Quantum ESPRESSO 7.5 calculations with PBE provided the ionisation energy, electron affinity and mean nearest-neighbour distance of the 12 films with (010) faces in the table.

| crystal | crystal structure | film | ionisation energy (eV) | electron affinity (eV) | mean nearest-neighbour distance (Å) |
|---|---|---|---|---|---|
| SnS(010) | Pnma | 6.0 Å | 5.16 | 4.25 | 2.51 |
| CuTe2Br(010) | P2_1/c | 7.2 Å | 5.40 | 5.19 | 2.51 |
| Ta2AsP(010) | Imm2 | 3.4 Å | 4.80 | 4.74 | 2.46 |
| ScInN2(010) | Cmmm | 11.5 Å | 3.83 | 3.64 | 2.24 |
| LiPbIO(010) | C2/m | 6.1 Å | 5.64 | 2.81 | 2.15 |
| In2O3(010) | Pbcn | 11.2 Å | 6.38 | 6.14 | 2.13 |
| Sc2AlN3(010) | Immm | 8.9 Å | 3.84 | 3.15 | 2.13 |
| GePbO4(010) | – | 10 Å, O at the surface | 7.14 | 7.05 | 1.98 |
| MgZn3O4(010) | Amm2 | 7.9 Å | 5.84 | 5.77 | 1.90 |
| ZnGeN2(010) | Pna2_1 | 13.0 Å | 5.97 | 4.44 | 1.89 |
| HfSiO4(010) | Cmmm | 13.1 Å | 7.15 | 5.45 | 1.86 |
| SiCO4(010) | Cc | 7.8 Å | 8.50 | 2.85 | 1.41 |

A higher ionisation energy tends to accompany a smaller mean nearest-neighbour distance, though not in every case. Although CuTe2Br(010) has a higher ionisation energy than Sc2AlN3(010) (5.40 eV and 3.84 eV), its mean nearest-neighbour distance of 2.51 Å is larger than the 2.13 Å of Sc2AlN3(010). SnS(010) and ScInN2(010) also run counter to the tendency. Although SnS(010) has the higher ionisation energy, at 5.16 eV compared with 3.83 eV, its mean nearest-neighbour distance of 2.51 Å is larger than the 2.24 Å of ScInN2(010).